Electron affinity and interlayer binding energy results for sheets that contain tellurium

Calculations with PBE+D3(BJ) in VASP were carried out for 6 sheets that contain tellurium. The table lists the resulting electron affinity and interlayer binding energy.

```
crystal	form	electron affinity (eV)	binding energy of the two layers (J/m²)
MoTe2	turned 180°, Te over Mo	3.85	0.5882
MnBi2Te4	parallel, Te over Bi	4.07	0.3920
Bi2Te3	parallel, Te over Te	4.30	0.2308
GaTe	turned 180°, Te over a hollow	3.94	0.3116
Y2Te2Se	turned 180°, Te over Te	5.01	0.2571
InTe	turned 180°, Te over a hollow	4.09	0.3093
```

- The electron affinity was largest for Y2Te2Se (5.01 eV) and smallest for MoTe2 (3.85 eV).
- As a rule, where the interlayer binding energy was higher, the electron affinity was smaller.
- Against the tendency, MnBi2Te4 shows a higher interlayer binding energy than GaTe (0.3920 J/m² vs. 0.3116 J/m²), while its electron affinity is larger (4.07 eV vs. 3.94 eV).